Computed minimum direct gap, mean nearest-neighbour distance and density of selected crystals that contain germanium

The table lists the minimum direct gap, mean nearest-neighbour distance and density of 6 crystals that contain germanium, calculated with HSE06 in the unnamed code.

| crystal | minimum direct gap (eV) | mean nearest-neighbour distance (Å) | density (g/cm³) |
|---|---|---|---|
| SiGeO4 (F-43m) | 6.315 | 1.621 | 2.440 |
| CaGeO3 (cubic perovskite) | 3.850 | 2.020 | 5.139 |
| SrGeO3 (cubic perovskite) | 2.805 | 2.056 | 6.319 |
| SiGe (P6_3mc) | 1.307 | 2.400 | 3.914 |
| SiGe (zinc blende) | 2.498 | 2.404 | 3.910 |
| Sc2GeTe4 (I-4m2) | 0.806 | 2.895 | 5.525 |

A larger mean nearest-neighbour distance mostly goes with a smaller minimum direct gap. An exception is seen for SiGe (zinc blende) and SiGe (P6_3mc): SiGe (zinc blende) has the larger mean nearest-neighbour distance of the two (2.404 Å against 2.400 Å), yet its minimum direct gap is larger (2.498 eV against 1.307 eV). Of the crystals listed, SiGeO4 has the largest minimum direct gap, at 6.315 eV, and Sc2GeTe4 the smallest, at 0.806 eV.